For 10 crystals of space group I-42m that contain oxygen, the maximum zone-centre phonon frequency without LO shift, volume per atom and minimum optical phonon frequency were calculated at the MACE-MPA-0 level using MACE. The results are collected in the following table.

| crystal | max. phonon at Γ, no LO shift (cm⁻¹) | volume per atom (Å³) | min. optical phonon at Γ (cm⁻¹) |
|---|---|---|---|
| Ba6SiSnO10 | 819 | 18.427 | -68.4 |
| CaTa2PbO6 | 629 | 13.210 | -80.1 |
| BaCaHf2O6 | 771 | 13.996 | -103.4 |
| NaLaHf2O6 | 781 | 13.482 | -125.3 |
| KGe2BiO6 | 655 | 11.458 | -155.1 |
| Zr2InAgO6 | 754 | 13.501 | -173.1 |
| InAgSi2O6 | 779 | 9.561 | -180.2 |
| HfAl2PbO6 | 710 | 10.705 | -212.4 |
| Sc2ZrPbO6 | 698 | 12.866 | -258.3 |
| NaScMn2O6 | 621 | 10.388 | -258.9 |

Of all entries, Ba6SiSnO10 has the largest volume per atom (18.427 Å³) and InAgSi2O6 the smallest (9.561 Å³). Crystals with a larger volume per atom tend to have a higher minimum optical phonon frequency as well. Compare Zr2InAgO6 and CaTa2PbO6: the volume per atom is 13.501 Å³ for Zr2InAgO6 and 13.210 Å³ for CaTa2PbO6, so Zr2InAgO6 has the larger volume per atom. Its minimum optical phonon frequency, however, is lower: -173.1 cm⁻¹ against -80.1 cm⁻¹.

In the table, a negative phonon frequency denotes an imaginary frequency. Its presence shows that the structure is not stable in this form. Calculations of this kind do not show whether all of these crystals can be made. Some of them exist only on paper.